We ran MACE-MPA-0 calculations in MACE for 10 crystals that contain yttrium. The table shows the resulting Young's modulus, volume per atom and bulk modulus. The column with mean atomic mass needs no calculation. The formula fixes it.

```
crystal,structure,Young's modulus (GPa),volume per atom (Å³),mean atomic mass (u),bulk modulus (GPa)
LaYSc2O6,Fm-3m,231.56,13.243,41.4,163.6
YAl2Ga5O12,R3,213.25,10.219,34.2,189.6
LiYCu4,F-43m,81.31,15.597,58.3,73.1
YSc2Al2N5,R-3m,307.35,10.895,30.3,203.4
LaYSiGeO7,P1,104.79,14.631,40.0,111.2
LuYBiSb,R3m,80.92,30.031,148.7,56.4
Y2Si2O7,P2_1/m,146.63,13.344,31.5,104.5
KYSn2O6,Fm-3m,219.90,13.474,46.1,149.5
Y2MnCrO6,P-6m2,164.17,12.975,38.1,155.9
Y3TiO6,Cm,145.69,14.258,41.1,126.8
```

Where the Young's modulus is higher, the bulk modulus is usually higher too. Compare LaYSc2O6 and YAl2Ga5O12. LaYSc2O6 has a higher Young's modulus (231.56 GPa, against 213.25 GPa for YAl2Ga5O12), but a lower bulk modulus (163.6 GPa, against 189.6 GPa). The highest Young's modulus is found for YSc2Al2N5 (307.35 GPa), the lowest Young's modulus for LuYBiSb (80.92 GPa).